## Worked example with crystals of space group P4/nmm that contain oxygen and their volume per atom, density, longitudinal speed of sound and Debye temperature

We calculated the volume per atom, density, longitudinal speed of sound and Debye temperature for 9 crystals of space group P4/nmm that contain oxygen and collected the results in the table below. The method was PET-OMat-S, and the program was UPET.

| crystal | volume per atom (Å³) | density (g/cm³) | longitudinal speed of sound (km/s) | elastic Debye temperature (K) |
|---|---|---|---|---|
| LaFeBiO | 21.2 | 8.2 | 3.59 | 193.38 |
| LaMnBiO | 24.0 | 7.3 | 3.69 | 269.45 |
| LaClO | 19.9 | 5.3 | 4.55 | 299.95 |
| YClO | 17.1 | 4.5 | 4.96 | 332.62 |
| HfWO4 | 10.8 | 10.9 | 6.23 | 518.62 |
| MoO3 | 14.6 | 4.1 | 6.36 | 520.48 |
| WPO5 | 12.1 | 5.8 | 6.92 | 545.17 |
| WO3 | 14.3 | 6.7 | 7.58 | 588.18 |
| MgZnO2 | 9.9 | 5.1 | 7.25 | 625.23 |

- The Debye temperature was highest for MgZnO2 at 625.23 K and lowest for LaFeBiO at 193.38 K.
- Next we compared the longitudinal speed of sound with the Debye temperature. Crystals with a higher longitudinal speed of sound mostly had a higher Debye temperature as well, though not in every case.
- The trend did not hold for every pair. WO3 had the higher longitudinal speed of sound (7.58 km/s against 7.25 km/s), yet its Debye temperature (588.18 K) was lower than that of MgZnO2 (625.23 K).
- Among the crystals, 3 contain lanthanum. Their mean Debye temperature was 254.26 K, while the others had a mean Debye temperature of 521.72 K.